Crystals of space group R3m that contain aluminium: calculated volume per atom and formation energy

The following values of volume per atom and formation energy were obtained from PBE+U calculations in VASP for 9 crystals of space group R3m that contain aluminium. The column of mean atomic mass requires no calculation, as it is determined by the formula.

```
crystal      volume per atom (Å³)  formation energy (eV/atom)  mean atomic mass (u)
LiAl10FeO17                 11.26                       -3.19                 20.85
KMnAl10O17                  11.19                       -3.22                 21.93
Mg3AlFeO6                   11.14                       -2.79                 22.89
RbAl8Ni3O17                 11.29                       -2.70                 25.84
LiAl2Co3O8                   9.16                       -2.22                 26.12
Zn3CrAlO6                   11.20                       -2.27                 33.74
V3AlPb4O13                  12.69                       -2.15                 57.93
GdErAl6                     19.55                       -0.41                 60.80
Ba2Gd3Al9                   23.86                       -0.37                 70.66
```

- As a general tendency, the formation energy is higher where the mean atomic mass is higher.
- An exception is found in KMnAl10O17 and LiAl10FeO17: although the mean atomic mass of KMnAl10O17 is higher (21.93 u against 20.85 u), its formation energy is lower than that of LiAl10FeO17 (-3.22 eV/atom against -3.19 eV/atom).
- The formation energy is highest for Ba2Gd3Al9, at -0.37 eV/atom, and lowest for KMnAl10O17, at -3.22 eV/atom.